This table covers 6 crystals of space group Cmm2 that contain phosphorus. Their lattice parameter b and lattice parameter a were obtained from calculations with r2SCAN in the unnamed code. Unlike the other columns, the mean atomic mass derives from the formula rather than from the calculations.

| crystal | b (Å) | mean atomic mass (u) | a (Å) |
|---|---|---|---|
| Ga2In2Sb3P | 8.749 | 95.67 | 8.6836 |
| GaIn3Sb2P2 | 8.681 | 89.96 | 8.6096 |
| Al2Ga2Sb3P | 8.466 | 73.71 | 8.4553 |
| Ga2In2SbP3 | 8.275 | 72.97 | 8.2095 |
| Al2In2AsP3 | 8.116 | 56.43 | 8.0884 |
| Ga2In2AsP3 | 8.090 | 67.12 | 8.0639 |

Of all entries, the largest lattice parameter a belongs to Ga2In2Sb3P (8.6836 Å) and the smallest lattice parameter a to Ga2In2AsP3 (8.0639 Å). Sorting the table by lattice parameter a gives the same order as sorting it by lattice parameter b, with no exceptions.